# Crystals with the spinel structure: calculated density and mean nearest-neighbour distance

The table below lists the density and mean nearest-neighbour distance of 11 crystals with the spinel structure, calculated with SevenNet-l3i5 in SevenNet 0.13.0. Mean atomic masses were derived from the formulas, not obtained from the calculations.

| crystal | density (g/cm³) | mean atomic mass (u) | mean nearest-neighbour distance (Å) |
|---|---|---|---|
| Mn2ZnTe4 | 5.9 | 98.0 | 2.706 |
| Sc2MnSe4 | 4.4 | 65.8 | 2.585 |
| Mn2CdS4 | 4.1 | 50.1 | 2.472 |
| Li2ZnCl4 | 2.6 | 31.6 | 2.390 |
| Mn2NiS4 | 4.4 | 42.4 | 2.246 |
| CdRh2O4 | 7.1 | 54.6 | 2.101 |
| MgIn2O4 | 5.7 | 45.4 | 2.099 |
| ZnRh2O4 | 6.9 | 47.9 | 2.043 |
| MgV2O4 | 4.0 | 27.2 | 2.012 |
| CdAl2O4 | 5.0 | 32.9 | 1.985 |
| ZnAl2O4 | 4.5 | 26.2 | 1.939 |

As a general tendency, a larger mean nearest-neighbour distance goes with a higher mean atomic mass in this table. One exception: Li2ZnCl4 has the larger mean nearest-neighbour distance (2.390 Å against 2.043 Å for ZnRh2O4), yet its mean atomic mass (31.6 u) is lower than that of ZnRh2O4 (47.9 u). The largest mean nearest-neighbour distance in the table belongs to Mn2ZnTe4 (2.706 Å), the smallest to ZnAl2O4 (1.939 Å).